# Films with (100) faces, calculated electron affinity, band gap and ionisation energy

The table lists electron affinity, band gap and ionisation energy for 7 films with (100) faces, calculated with PBEsol in Quantum ESPRESSO.

| crystal | crystal structure | film | electron affinity (eV) | band gap (eV) | ionisation energy (eV) |
|---|---|---|---|---|---|
| Ba2Sr2P2O(100) | I4/mmm | 4.8 Å | 1.577 | 0.750 | 2.327 |
| ZrO2(100) | P4_2/nmc | 14.3 Å | 2.316 | 3.449 | 5.764 |
| Si3Ge(100) | Pmn2_1 | 3.9 Å, H-capped | 2.990 | 2.028 | 5.018 |
| GaAlN2(100) | P-4m2 | 7.9 Å | 3.781 | 1.813 | 5.594 |
| Al4N3F3(100) | C2 | 4.1 Å | 3.982 | 0.484 | 4.467 |
| ZnCd2SeS2(100) | Imm2 | 6.1 Å | 4.036 | 1.789 | 5.825 |
| MnZnCl2F2(100) | Cmmm | 10.2 Å | 5.181 | 0.778 | 5.958 |

Where the electron affinity is larger, the ionisation energy is mostly higher as well. Compared with ZrO2(100), Al4N3F3(100) has the larger electron affinity (3.982 eV against 2.316 eV), yet its ionisation energy of 4.467 eV is lower than the 5.764 eV of ZrO2(100).